Crystals that contain tellurium: mean nearest-neighbour distance and formation energy

The table lists the mean nearest-neighbour distance and formation energy of 9 crystals that contain tellurium, all calculated with MACE-MPA-0 in MACE 0.3.16.

| crystal | mean nearest-neighbour distance (Å) | formation energy (eV/atom) |
|---|---|---|
| Hg4PbTe4Se (R3m) | 2.8715 | -0.191 |
| FeTe2 (Pnnm) | 2.5234 | -0.210 |
| Bi2Sb2Te4SeS (Cm) | 2.9816 | -0.247 |
| Pb2TeSe (P3m1) | 3.0187 | -0.377 |
| Ta4GaTe4Se4 (F-43m) | 2.5812 | -0.613 |
| Mg4Te2SeS (P3m1) | 2.6345 | -1.085 |
| TiTeO (P3m1) | 2.2763 | -1.773 |
| Sr2CuTeO2 (P4/mmm) | 2.4569 | -1.838 |
| CaTiTeO2 (P4/mmm) | 2.3415 | -1.963 |

Of all entries, Pb2TeSe has the largest mean nearest-neighbour distance, 3.0187 Å, and TiTeO the smallest, 2.2763 Å. The mean nearest-neighbour distance and the formation energy tend to move together. Where the mean nearest-neighbour distance is larger, the formation energy is mostly higher too.

Pb2TeSe and Hg4PbTe4Se go against this tendency. Pb2TeSe has the larger mean nearest-neighbour distance (3.0187 Å against 2.8715 Å), yet its formation energy, -0.377 eV/atom, is lower than that of Hg4PbTe4Se, -0.191 eV/atom. A further exception is Mg4Te2SeS: its mean nearest-neighbour distance of 2.6345 Å is larger than the 2.5234 Å of FeTe2, yet its formation energy (-1.085 eV/atom) is lower than that of FeTe2 (-0.210 eV/atom).